## Data on mean nearest-neighbour distance and surface energy for films that contain cobalt

Using SevenNet with SevenNet-l3i5, we calculated the mean nearest-neighbour distance and surface energy of 7 films that contain cobalt, and the results are collected in the table.

```
crystal           crystal structure   film  mean nearest-neighbour distance (Å)  surface energy (J/m²)
Zr2Co2SbP(11-20)                R3m  8.3 Å                               2.4709                   1.51
MnCo(11-20)                 WC type  8.5 Å                               2.3792                   3.00
CoNiSiGe(001)                  P2_1  4.5 Å                               2.3455                   0.90
Co2PtIr(100)                  I-4m2  3.7 Å                               2.3450                   1.65
CoIrSiGe(001)                  P2_1  9.6 Å                               2.3083                   1.33
CoPtSeO(11-20)                  R3m  4.7 Å                               2.0401                   0.35
Na2GaCoO4(010)                 C2/m  5.9 Å                               1.9888                   0.73
```

Values of mean nearest-neighbour distance range from 1.9888 Å for Na2GaCoO4(010) up to 2.4709 Å for Zr2Co2SbP(11-20). Crystals with a larger mean nearest-neighbour distance mostly have a higher surface energy as well, though not without exceptions. Consider Zr2Co2SbP(11-20) and MnCo(11-20). Although the mean nearest-neighbour distance of Zr2Co2SbP(11-20) is larger (2.4709 Å against 2.3792 Å), its surface energy is lower: 1.51 J/m² against 3.00 J/m².